## Computed minimum direct gaps for a set of crystals that contain indium

For 11 crystals that contain indium, the minimum direct gaps were calculated with MGGAC using VASP 6.6.1, and the results are given below. Relaxed structures from r2SCAN served as input for the calculations reported here. The mean atomic mass is not a calculated result but follows directly from the chemical formula.

| crystal | structure | mean atomic mass (u) | minimum direct gap (eV) |
|---|---|---|---|
| Al3InN4 | P3m1 | 31.47 | 2.03 |
| CuInS2 | P-4m2 | 60.62 | 0.62 |
| Y2AlInN4 | P3m1 | 46.96 | 1.73 |
| CaIn2O4 | spinel | 47.67 | 2.93 |
| Al2Ga2InN5 | Imm2 | 37.83 | 2.17 |
| Sc2AlInN4 | P3m1 | 35.97 | 2.34 |
| InSb | zinc blende | 118.29 | 1.06 |
| InP | zinc blende | 72.90 | 1.76 |
| InAs | zinc blende | 94.87 | 1.00 |
| Al2Ga2InP5 | Imm2 | 46.31 | 2.19 |
| Al5InSb6 | P3m1 | 81.69 | 1.61 |

Of all entries, CaIn2O4 has the largest minimum direct gap, at 2.93 eV, and CuInS2 the smallest, at 0.62 eV. In general, a higher mean atomic mass goes with a smaller minimum direct gap in this table, although the relation does not hold for every pair. Against this tendency, the minimum direct gap of CaIn2O4 (2.93 eV) is larger than that of Al3InN4 (2.03 eV), even though the mean atomic mass of CaIn2O4 (47.67 u) is higher than that of Al3InN4 (31.47 u). An additional exception is observed when InSb is compared with CuInS2. The mean atomic mass of InSb is higher (118.29 u against 60.62 u), whereas its minimum direct gap (1.06 eV) is larger than that of CuInS2 (0.62 eV). The mean atomic mass of Y2AlInN4 is 46.96 u and that of CaIn2O4 is 47.67 u, so the two are close in this respect. Their minimum direct gap, however, is 1.73 eV and 2.93 eV respectively.